For each of 6 films that contain iron, the table records the density of states at the Fermi level, maximum atomic spin moment and work function as calculated with PBE in the unnamed plane-wave code.

<table>
<tr><th>crystal</th><th>crystal structure</th><th>film</th><th>DOS at the Fermi level (states/eV per atom)</th><th>max. spin moment of an atom (μB)</th><th>work function (eV)</th></tr>
<tr><td>TiFe2Co3(110)</td><td>–</td><td>12 Å, Ti at the surface</td><td>0.63</td><td>2.824</td><td>4.21</td></tr>
<tr><td>Fe2Co3Ru(110)</td><td>–</td><td>12 Å, Ru at the surface</td><td>0.78</td><td>2.846</td><td>4.87</td></tr>
<tr><td>FeCo(110)</td><td>CsCl type</td><td>8.0 Å</td><td>0.67</td><td>2.913</td><td>4.86</td></tr>
<tr><td>FeO(101)</td><td>P4_2/mmc</td><td>9.9 Å</td><td>0.63</td><td>2.956</td><td>4.97</td></tr>
<tr><td>Fe3Co2Pt(010)</td><td>Cmmm</td><td>17.5 Å</td><td>0.91</td><td>3.058</td><td>4.60</td></tr>
<tr><td>MnFe2Co3(110)</td><td>–</td><td>12 Å, Mn at the surface</td><td>0.57</td><td>3.296</td><td>4.63</td></tr>
</table>

No crystal in the table exceeds the density of states at the Fermi level of Fe3Co2Pt(010), which is 0.91 states/eV per atom, and none falls below that of MnFe2Co3(110), which is 0.57 states/eV per atom. Within this set, knowing the density of states at the Fermi level of a crystal says little about its maximum atomic spin moment.